### Results for crystals that contain lithium, mean nearest-neighbour distance, density of states near the Fermi level and shear modulus

For 16 crystals that contain lithium I computed the mean nearest-neighbour distance, density of states near the Fermi level and shear modulus with PBEsol in SIESTA, and the results are collected in the table below.

```
crystal             mean nearest-neighbour distance (Å)  DOS within 0.2 eV of the Fermi level (states/eV per atom)  shear modulus (GPa)
Li2F (CdI2 type)                                  2.034                                                      0.135                19.57
LiAgO (P4/mmm)                                    2.073                                                      0.132                37.72
LiCuSi (P-62m)                                    2.452                                                      0.311                36.36
Li2Zn4PdPt (R-3m)                                 2.568                                                      0.293                38.87
Li2AlRu (F-43m)                                   2.583                                                      0.383                41.59
LiCuPd (Imma)                                     2.586                                                      0.324                49.16
LiCuAg (Imma)                                     2.633                                                      0.299                36.23
Li4NiHg2Sn (R3m)                                  2.637                                                      0.344                27.43
Li3Ge (Fm-3m)                                     2.685                                                      0.321                27.77
CaLi4CdSi2 (R-3m)                                 2.690                                                      0.189                17.64
LiAg2 (P-3m1)                                     2.734                                                      0.272                26.56
Li3Ag (Fm-3m)                                     2.736                                                      0.368                 7.74
Li3In (Fm-3m)                                     2.857                                                      0.393                17.48
LiInPtSn (F-43m)                                  2.857                                                      0.275                22.04
Li2CdPb (Heusler)                                 2.920                                                      0.317                22.42
LiIn3 (Cu3Au type)                                3.174                                                      0.451                12.82
```

The mean nearest-neighbour distance and the shear modulus broadly run against each other here: where the first is larger, the second is usually lower. One pair that goes against the trend is LiCuAg and Li2F. The mean nearest-neighbour distance is 2.633 Å for LiCuAg and 2.034 Å for Li2F, while the shear modulus is 36.23 GPa and 19.57 GPa, so the shear modulus of LiCuAg is higher despite its larger mean nearest-neighbour distance.

Splitting the table, the 3 crystals that contain copper come to a mean shear modulus of 40.58 GPa, and the others to 24.59 GPa. Li2F and LiAgO are close in mean nearest-neighbour distance (2.034 Å compared with 2.073 Å) while their shear modulus values, 19.57 GPa and 37.72 GPa, are well apart.

Whether all of these crystals can actually be made is not something these calculations can answer, and some have so far existed only on paper.